Calculations with SevenNet-l3i5 in SevenNet give the maximum shift of a host atom and outward shift of the neighbours for the 16 point defects in crystals that contain carbon in the table below.

| crystal | crystal structure | defect | max. shift of a host atom (Å) | mean outward shift of neighbours (Å) |
|---|---|---|---|---|
| Si7SnC8 | Pm | C vacancy (site 6 of 8), cell of 31 atoms | 0.166 | -0.057 |
| ThFe2SiC | Cmcm | Si vacancy, cell of 29 atoms | 0.166 | 0.056 |
| SiPbC2 | P3m1 | Si vacancy (site 2 of 3), cell of 35 atoms | 0.571 | 0.445 |
| Zr2Hf2C3N | R-3m | N vacancy, cell of 31 atoms | 0.038 | 0.037 |
| Si4SnC5 | Cm | Si vacancy (site 4 of 4), cell of 29 atoms | 0.307 | 0.207 |
| Hf4WC5 | R-3m | C vacancy (site 2 of 3), cell of 29 atoms | 0.085 | 0.085 |
| SiC | zinc blende | Si-on-C antisite, cell of 54 atoms | 0.347 | 0.347 |
| TaNb2SiC4 | P3m1 | Ta-on-Si antisite, cell of 32 atoms | 0.133 | 0.120 |
| Si3GeSnC3 | P3m1 | C-on-Si antisite (site 1 of 3), cell of 32 atoms | 0.560 | -0.104 |
| VSiC2 | P3m1 | Si vacancy (site 2 of 2), cell of 31 atoms | 0.604 | 0.313 |
| NbSiC2 | P6_3mc | Si-on-Nb antisite, cell of 32 atoms | 0.252 | -0.156 |
| ZrSiC2 | R3m | Zr-on-Si antisite, cell of 28 atoms | 0.268 | 0.243 |
| CaCN2 | R-3m | C vacancy, cell of 51 atoms | 0.648 | -0.648 |
| Ti2CS | P6_3/mmc | Ti vacancy, cell of 31 atoms | 0.086 | 0.073 |
| Ti8C5 | R-3m | Ti vacancy (3-fold site), cell of 25 atoms | 0.093 | 0.092 |
| Hf4C3N | Pm-3m | N vacancy, cell of 31 atoms | 0.049 | 0.049 |

If we sort the crystals by maximum shift of a host atom, their outward shift of the neighbours follows no clear pattern. If we take the 3 crystals that contain hafnium, their maximum shift of a host atom averages 0.057 Å. For the rest of the table the average is 0.323 Å. Of all the crystals in the table, the C vacancy in CaCN2 has the largest maximum shift of a host atom, 0.648 Å, and the N vacancy in Zr2Hf2C3N the smallest, 0.038 Å.